The ionisation energy and surface energy given here for 16 films with (11-20) faces are results of PBE calculations carried out with SIESTA 5.4.2.

| crystal | crystal structure | film | ionisation energy (eV) | surface energy (J/m²) |
|---|---|---|---|---|
| Mg2SeS(11-20) | P3m1 | 6.2 Å | 5.905 | 0.5 |
| Y2ScAlN4(11-20) | R3m | 4.9 Å | 2.972 | 2.4 |
| LaAlO3(11-20) | R-3c | 10.8 Å | 6.100 | 1.4 |
| InCuSeS(11-20) | R3m | 4.0 Å | 5.476 | 0.3 |
| ZrSiC2(11-20) | R3m | 9.9 Å | 3.324 | 1.3 |
| GaP(11-20) | wurtzite | 7.8 Å | 5.468 | 0.7 |
| Ga3In2As5(11-20) | R3m | 6.3 Å | 4.901 | 0.5 |
| Tl2CO(11-20) | P3m1 | 7.7 Å | 4.945 | 0.6 |
| Al4SbAs3(11-20) | R3m | 4.1 Å | 5.374 | 0.5 |
| SnPbSeS(11-20) | R3m | 8.5 Å | 4.445 | 0.3 |
| Hg5Te2Se2S(11-20) | R3m | 6.8 Å | 5.135 | 0.2 |
| ZnSiN2(11-20) | R3m | 4.6 Å | 5.386 | 1.5 |
| Al2O3(11-20) | R3m | 6.1 Å | 6.755 | 1.4 |
| Ga2SiTe(11-20) | P3m1 | 6.2 Å | 4.871 | 0.5 |
| RbScO2(11-20) | P6_3/mmc | 8.2 Å | 2.429 | 0.7 |
| CsNaCl2(11-20) | R-3m | 11.1 Å | 5.206 | 0.2 |

The highest ionisation energy in the table is found for Al2O3(11-20) (6.755 eV), the lowest for RbScO2(11-20) (2.429 eV). The ionisation energy and the surface energy do not appear to be related in any clear way here. Despite almost equal values of ionisation energy, 5.476 eV for InCuSeS(11-20) and 5.386 eV for ZnSiN2(11-20), the surface energy is 0.3 J/m² for the one and 1.5 J/m² for the other.